### Maximum atomic spin moment and change in volume per atom of point defects in crystals that contain iron

The table lists maximum atomic spin moment and change in volume per atom for 12 point defects in crystals that contain iron, all calculated with PBE in VASP 6.6.1.

```
crystal,crystal structure,defect,max. spin moment of an atom (μB),change in volume (%)
Fe3Ni2,P4/mmm,25% Pt,2.718,5.83
Al2FeF9,P-3m1,16.7% Sn,4.063,5.15
Fe2Ni3PdRu2,P4mm,16.7% Ag,2.887,3.31
Fe5CoRh4,P4/m,6.67% Pt,3.153,1.09
FePt2MoSn2,R3m,"Au-doped, cell of 24 atoms",3.216,0.81
Fe,I4/mmm,"3.12% Ni, +3% biaxial strain in the (001) plane",2.416,0.56
FeCoSi,P-3m1,"16.7% Ga, −1.2% biaxial strain in the (0001) plane",2.694,0.29
AlFe3,Fm-3m,"Mn-doped, cell of 32 atoms",2.374,-0.08
ScFeO3,R32,"Hf-doped, cell of 40 atoms",3.970,-0.50
AlFeBi2O6,R3,"Pb-doped, cell of 30 atoms",3.948,-1.37
FeCu2SnS4,Fmm2,"Ge-doped, cell of 32 atoms",3.104,-1.64
GaFeO3,R32,"Si-doped, cell of 40 atoms",3.941,-2.46
```

- The largest change in volume per atom in the table is that of Fe3Ni2 with 25% Pt (5.83 %), the smallest that of Si-doped GaFeO3 (−2.46 %).
- In this table the change in volume per atom and the maximum atomic spin moment show no clear relation.
- Split by whether they contain oxygen: 3 crystals do, with a mean change in volume per atom of −1.44 %, and the rest average 1.70 %.